Below are 15 crystals of space group I-4m2. Their basal-plane lattice thermal conductivity at 300 K and formation energy come from PET-OMat-S calculations run in UPET. The column for mean atomic mass is taken from the formula alone.

| crystal | basal-plane lattice thermal conductivity at 300 K (W/(m K)) | formation energy (eV/atom) | mean atomic mass (u) |
|---|---|---|---|
| Al2InN3 | 101.56 | -0.8941 | 35 |
| Al2In3Sb5 | 9.95 | -0.1147 | 101 |
| AlIn2P3 | 32.91 | -0.3516 | 58 |
| AlB2N3 | 190.74 | -1.0468 | 15 |
| Zn2CdTe3 | 6.67 | -0.4628 | 104 |
| Zn2CdSeS2 | 12.70 | -0.7136 | 64 |
| AlGa2Sb2P | 18.88 | -0.1779 | 73 |
| AlGa2As2P | 37.94 | -0.4031 | 58 |
| In3AsP2 | 34.35 | -0.2273 | 80 |
| GaIn2N3 | 73.25 | -0.1047 | 57 |
| Zn2CdS3 | 13.72 | -0.7473 | 57 |
| B3PN2 | 175.42 | -0.5349 | 15 |
| AlGa2SbAs2 | 23.25 | -0.2922 | 73 |
| Cd3TeS2 | 4.98 | -0.5577 | 88 |
| AlGa2AsP2 | 28.16 | -0.4534 | 51 |

As a tendency, the crystals with the higher basal-plane lattice thermal conductivities at 300 K are those with the lower mean atomic masses, with some exceptions. One case against the tendency: In3AsP2 has a basal-plane lattice thermal conductivity at 300 K of 34.35 W/(m K) and Zn2CdS3 one of 13.72 W/(m K), but the mean atomic mass of In3AsP2 (80 u) is higher than that of Zn2CdS3 (57 u). Of the crystals in the table, AlB2N3 has the highest basal-plane lattice thermal conductivity at 300 K, 190.74 W/(m K), and Cd3TeS2 the lowest, 4.98 W/(m K). The mean basal-plane lattice thermal conductivity at 300 K is 135.24 W/(m K) for the 4 crystals that contain nitrogen and 20.32 W/(m K) for those that do not.